**Table of formation energy, band gap and mean nearest-neighbour distance for crystals that contain oxygen**

The table lists 8 crystals that contain oxygen. For each one it gives the formation energy, band gap and mean nearest-neighbour distance. All values were calculated with PBE in CP2K.

```
crystal,structure,formation energy (eV/atom),band gap (eV),mean nearest-neighbour distance (Å)
TaSeO,Cmmm,-1.51,0.0,2.23
Zn6SiGeO2,Imm2,-0.22,0.0,2.23
ZrNbPb2O6,P4/m,-2.20,0.0,2.19
YSc2AlO6,P4/mmm,-2.39,0.0,2.17
PbSb2O6,P-31m,-1.17,1.5,2.12
Sn3PbO8,Cmmm,-1.23,0.0,2.11
V2Pb2O7,Fd-3m,-1.78,0.2,2.02
HfSi3O8,R3m,-2.76,5.3,1.65
```

As a rule, a larger mean nearest-neighbour distance comes with a smaller band gap. There may be exceptions. Compare PbSb2O6 (mean nearest-neighbour distance 2.12 Å, band gap 1.5 eV) with Sn3PbO8 (mean nearest-neighbour distance 2.11 Å, band gap 0.0 eV). PbSb2O6 has the larger mean nearest-neighbour distance, yet the larger band gap.

Expect the PBE band gaps to be somewhat smaller than measured values.